## Crystals that contain oxygen: birefringence, electronic permittivity and minimum direct gap

For 6 crystals that contain oxygen, the birefringence, electronic permittivity and minimum direct gap were calculated with LDA, using Quantum ESPRESSO 7.5, and are given below. Structural relaxation had been done beforehand with r2SCAN.

| crystal | structure | birefringence, extraordinary less ordinary index | electronic relative permittivity | minimum direct gap (eV) |
|---|---|---|---|---|
| BaTiO3 | P4mm | -0.19 | 6.066 | 2.246 |
| KTaO3 | cubic perovskite | 0.00 | 5.524 | 2.700 |
| PbTiO3 | P4mm | -0.09 | 6.565 | 2.739 |
| MgO | wurtzite | 0.03 | 3.037 | 3.470 |
| Y2O3 | P-3m1 | -0.05 | 4.474 | 4.399 |
| BeO | wurtzite | 0.02 | 3.116 | 7.660 |

In most cases, a higher electronic permittivity went with a smaller minimum direct gap. One counterexample was PbTiO3, whose electronic permittivity of 6.565 was higher than that of BaTiO3, at 6.066. Its minimum direct gap, 2.739 eV, was nevertheless larger than the 2.246 eV found for BaTiO3. The calculated minimum direct gap was largest for BeO (7.660 eV) and smallest for BaTiO3 (2.246 eV).